Computed formation energy, density of states near the Fermi level and mean nearest-neighbour distance of crystals that contain lithium

SIESTA 5.4.2 was used to compute the formation energy, density of states near the Fermi level and mean nearest-neighbour distance of 7 crystals that contain lithium with revPBE. The table collects the results. The mean atomic mass is simply worked out from the chemical formula, not from the calculations. Not every crystal here may be possible to make. Calculations of this kind cannot settle that, and some of these crystals exist only on paper.

| crystal | structure | formation energy (eV/atom) | DOS within 0.2 eV of the Fermi level (states/eV per atom) | mean nearest-neighbour distance (Å) | mean atomic mass (u) |
|---|---|---|---|---|---|
| LiY3Cd2Pd2 | R-3m | −0.32 | 0.9 | 2.9051 | 88.91 |
| LiY3Zn2Pd2 | R-3m | −0.36 | 1.0 | 2.7891 | 77.16 |
| LiAl | P4/mmm | −0.08 | 0.3 | 2.7593 | 16.96 |
| LiAg | CsCl type | −0.23 | 0.3 | 2.7904 | 57.41 |
| LiZn3 | P6_3/mmc | −0.19 | 0.2 | 2.6871 | 50.77 |
| LiY2MgNi | Cmmm | −0.18 | 0.7 | 2.8273 | 53.55 |
| LiZn | CsCl type | −0.14 | 0.3 | 2.6673 | 36.16 |

The density of states near the Fermi level ranges from 0.2 states/eV per atom for LiZn3 up to 1.0 states/eV per atom for LiY3Zn2Pd2. The density of states near the Fermi level and the mean atomic mass tend to rise together. Where the density of states near the Fermi level is higher, the mean atomic mass is usually higher too. Not every crystal fits. LiAl has a higher density of states near the Fermi level than LiZn3, 0.3 states/eV per atom against 0.2 states/eV per atom. Yet its mean atomic mass is lower, 16.96 u against 50.77 u. The 3 crystals that contain yttrium have a mean density of states near the Fermi level of 0.9 states/eV per atom. The others average 0.3 states/eV per atom.